## Worked example: outward shift of the neighbours and defect formation energy of point defects in crystals that contain silicon

The outward shift of the neighbours and defect formation energy of 18 point defects in crystals that contain silicon were calculated with PET-OMAD-S. The program was UPET. The results are in the table.

```
crystal      crystal structure                                                                  defect  mean outward shift of neighbours (Å)  defect formation energy (eV)
ZrTaIr2Si2              Pmn2_1                       Si-on-Ir antisite (site 2 of 2), cell of 24 atoms                                  0.07                          1.65
Si5Ge5Sn2                   Cm                       Sn-on-Si antisite (site 1 of 5), cell of 36 atoms                                  0.18                         −0.01
SiC                     P6_3mc                        Si-on-C antisite (site 1 of 3), cell of 48 atoms                                  0.25                          4.86
PdPt3Si3Ge                  Pm                                            Ge vacancy, cell of 31 atoms                                 −0.04                          0.96
PtSi                      Pnma                                            Si vacancy, cell of 31 atoms                                  0.00                          1.20
NbSi2                   I4/mmm                                            Si vacancy, cell of 26 atoms                                  0.02                          2.72
Si3Ge                   Pmn2_1                                            Ge vacancy, cell of 31 atoms                                 −0.43                          3.21
Pt2Si                     P31m                       Pt-on-Si antisite (site 2 of 2), cell of 27 atoms                                  0.10                          4.35
Si7C                     P-43m                                             C vacancy, cell of 31 atoms                                 −0.16                          2.88
Pd5PtSi3                  Amm2                              Pd vacancy (site 1 of 3), cell of 35 atoms                                 −0.07                          1.54
Si3Ge3Sn2C2                R3m                       Ge-on-Sn antisite (4-fold site), cell of 30 atoms                                 −0.18                         −0.56
SiGe2Sn                     Cm                       Sn-on-Ge antisite (site 2 of 4), cell of 32 atoms                                  0.13                          0.28
Si2GeC                    P3m1                        C-on-Si antisite (3-fold site), cell of 36 atoms                                 −0.27                          4.64
TiSiGe                    P2/c                                     Ti-on-Si antisite, cell of 24 atoms                                  0.03                          0.59
W4Si5Ge3                    Cm                              Ge vacancy (site 1 of 3), cell of 35 atoms                                 −0.05                          1.46
TlPt5Si                 P4/mmm  Tl vacancy, +2.25% biaxial strain in the (001) plane, cell of 27 atoms                                 −0.07                          2.26
Si5Ge6C                   P3m1                              Ge vacancy (site 2 of 6), cell of 35 atoms                                 −0.45                          1.98
Si3GeSnC3                 P3m1                                     Sn-on-Ge antisite, cell of 32 atoms                                  0.48                          0.65
```

There is no clear connection between the outward shift of the neighbours and the defect formation energy in these data. Split the table in two. The 4 crystals that contain tin have a mean defect formation energy of 0.09 eV. The rest have 2.45 eV. We treat neutral defects only. Atoms are exchanged with the pure elements, and the energies are given on that basis.